For 13 crystals of space group Pmmm, the densities of states near the Fermi level were calculated with LDA using GPAW, and the results are collected below. The structures used here come from an earlier relaxation with PBE. The mean atomic mass in the table is not a calculated result. It follows directly from the formula.

```
crystal     DOS within 0.2 eV of the Fermi level (states/eV per atom)  mean atomic mass (u)
Ti5Nb                                                           1.757                  55.4
Hf2TiRuN4                                                       0.483                  70.2
Cd3CS                                                           0.074                  76.3
Cd3SeC                                                          0.142                  85.6
Ti2NbRu4Mo                                                      0.899                  86.1
Hf2RuWN4                                                        0.560                  87.2
MnCoNiPt                                                        1.402                  91.9
Ta3NbP4                                                         0.660                  95.0
Cd3TeC                                                          0.252                  95.4
TaCoRhRu                                                        0.967                 111.0
Ta3NbGe4                                                        0.673                 115.8
Ta2ZnGe                                                         0.484                 125.0
Ta2ZnPb                                                         0.596                 158.6
```

The density of states near the Fermi level ranges from 0.074 states/eV per atom for Cd3CS up to 1.757 states/eV per atom for Ti5Nb. No clear link between the mean atomic mass and the density of states near the Fermi level shows up in these results. Averaged over the 3 crystals that contain cadmium, the density of states near the Fermi level is 0.156 states/eV per atom. For the rest it is 0.848 states/eV per atom.